# Calculated distance to the site's neighbours and density of states near the Fermi level of point defects in crystals that contain titanium

Calculated values of the distance to the site's neighbours and density of states near the Fermi level are presented for 17 point defects in crystals that contain titanium. The calculations were carried out with the unnamed code at the PBEsol level.

| crystal | crystal structure | defect | mean distance to neighbours (Å) | DOS within 0.4 eV of the Fermi level (states/eV per atom) |
|---|---|---|---|---|
| Ti5Se4 | I4/m | Cl-doped, cell of 27 atoms | 2.55 | 0.704 |
| TiSi2 | Fddd | As-doped, cell of 36 atoms | 2.68 | 0.347 |
| ZrTi3Si8 | Amm2 | Sb-doped, cell of 36 atoms | 2.70 | 0.332 |
| Ti2N | I4_1/amd | 25% V | 1.99 | 0.562 |
| Ti7CN6 | R-3m | 4.76% Zr | 2.18 | 0.377 |
| TiAlCo2 | Heusler | Ga-doped, cell of 32 atoms | 2.50 | 0.578 |
| TiVSi4 | Amm2 | Mn-doped, cell of 36 atoms | 2.56 | 0.481 |
| Ti | hcp | 5.56% Ga | 2.82 | 1.222 |
| ZrHfTi2Si8 | Cm | Nb-doped, cell of 24 atoms | 2.69 | 0.327 |
| TiS | NiAs type | 6.25% Se | 2.52 | 0.562 |
| TiAl3 | I4/mmm | 8.33% In | 2.89 | 0.393 |
| TiC | rock salt | Mg-doped, cell of 54 atoms | 2.22 | 0.197 |
| Ti4As3 | I-43d | Mn-doped, cell of 28 atoms | 2.67 | 0.769 |
| TiCoMo | Ima2 | Zn-doped, cell of 24 atoms | 2.55 | 1.071 |
| TiCrC2 | R-3m | Mo-doped, cell of 28 atoms | 2.10 | 0.511 |
| Ti4Co7Ge6 | Im-3m | 16.7% Sb | 2.49 | 0.886 |
| TiFe4Si3 | P4/mmm | Sb-doped, cell of 32 atoms | 2.46 | 0.581 |

The highest density of states near the Fermi level in the table belongs to Ti with 5.56% Ga (1.222 states/eV per atom), and the lowest to Mg-doped TiC (0.197 states/eV per atom). For the crystals listed, knowledge of the density of states near the Fermi level gives little indication of the distance to the site's neighbours. Averaged over the 3 crystals that contain cobalt, the density of states near the Fermi level is 0.845 states/eV per atom. For the other crystals the mean is 0.526 states/eV per atom.